### Computed effective electron mass and minimum direct gap of crystals that contain zinc

This page collects 6 crystals that contain zinc together with their effective electron mass and minimum direct gap, which we calculated with WC using GPAW. These calculations start from structures that had already been relaxed with HSE06. The mean atomic mass in the table was not calculated but simply worked out from each formula.

| crystal | structure | electron mass (mₑ) | minimum direct gap (eV) | mean atomic mass (u) |
|---|---|---|---|---|
| TiZnO3 | I4/mcm | 0.30 | 1.6 | 32.2 |
| ZnP2 | Pna2_1 | 0.52 | 1.8 | 42.4 |
| MgZn2P2 | P-3m1 | 0.20 | 1.1 | 43.4 |
| ZnCdSi2As4 | I-4 | 0.06 | 0.7 | 66.7 |
| Mg2ZnCdSe4 | I-42m | 0.13 | 1.5 | 67.8 |
| ZnBeTe2 | I-42d | 0.34 | 2.2 | 82.4 |

ZnBeTe2 shows the largest minimum direct gap in this set, 2.2 eV, and ZnCdSi2As4 the smallest, 0.7 eV. Crystals with a larger effective electron mass mostly have a larger minimum direct gap as well, although the trend is not strict. The tendency does not hold for ZnP2 and ZnBeTe2. Although the effective electron mass of ZnP2 is larger (0.52 mₑ against 0.34 mₑ), its minimum direct gap is smaller than that of ZnBeTe2 (1.8 eV against 2.2 eV).